Crystals of three elements: longitudinal speed of sound and entropy at 298 K

The table lists longitudinal speed of sound and entropy at 298 K for 14 crystals of three elements, calculated with PBEsol in VASP 6.6.1.

```
crystal	longitudinal speed of sound (km/s)	entropy at 298 K (J/(K·mol of atoms))
HfTeS (F-43m)	3.064	38
NbGaO4 (P2/c)	7.230	17
Hf3NbB8 (P6/mmm)	7.602	14
TiTa3C4 (Pm-3m)	7.188	18
ScIn2N3 (P-3m1)	6.816	21
MgZnO2 (P3m1)	6.704	19
HfTaC2 (P-3m1)	6.169	22
Zn3CdS4 (Cm)	4.994	32
CsCdF3 (cubic perovskite)	4.192	37
Nb2MoB6 (R-3m)	8.910	15
MgCd3Te4 (Cm)	3.273	46
CdHg2Te3 (I-4m2)	2.893	51
CdSnO3 (R-3)	5.373	22
Ga3NiRu2 (P-3m1)	5.723	31
```

Crystals with a higher longitudinal speed of sound mostly have a lower entropy at 298 K. Compare ScIn2N3 and MgZnO2: the longitudinal speed of sound is higher for ScIn2N3 (6.816 km/s, against 6.704 km/s), but the entropy at 298 K is higher (21 J/(K·mol of atoms), against 19 J/(K·mol of atoms)). CdHg2Te3 has the highest entropy at 298 K in the table, 51 J/(K·mol of atoms), and Hf3NbB8 the lowest, 14 J/(K·mol of atoms).